This table holds mean nearest-neighbour distance and formation energy for 15 crystals that contain lanthanum, all calculated in SevenNet at the SevenNet-0+D3(BJ) level.

| crystal | mean nearest-neighbour distance (Å) | formation energy (eV/atom) |
|---|---|---|
| Li6LaYSb4 (P2/m) | 2.783 | −0.8979 |
| LaAlO3 (I4/mcm) | 2.028 | −3.4632 |
| La2AlGaO6 (R-3) | 2.022 | −3.1376 |
| La3YO6 (P3m1) | 2.375 | −3.5534 |
| La3YAl4O12 (Im-3m) | 2.035 | −3.4289 |
| LaAl2BiO6 (R32) | 2.011 | −2.8330 |
| La2LuAlO6 (R-3) | 2.046 | −3.5311 |
| LaAlO3 (R3m) | 2.131 | −2.5028 |
| LaAlO3 (R-3c) | 2.022 | −3.4634 |
| KLaTi2O6 (Pmm2) | 2.088 | −3.1789 |
| LaInO3 (cubic perovskite) | 2.247 | −2.3234 |
| LaScAl2O6 (R32) | 1.963 | −3.3426 |
| LiLa4AuO8 (Cmmm) | 2.099 | −2.7214 |
| La2YNbO7 (Ama2) | 2.134 | −3.3845 |
| LaY3Zr4O14 (R-3m) | 2.154 | −3.5176 |

Of all entries, Li6LaYSb4 shows the highest formation energy (−0.8979 eV/atom) and La3YO6 the lowest (−3.5534 eV/atom). Sorting by formation energy gives no recognisable pattern in mean nearest-neighbour distance. Calculations like these say nothing about synthesis. Some of the crystals listed exist only on paper.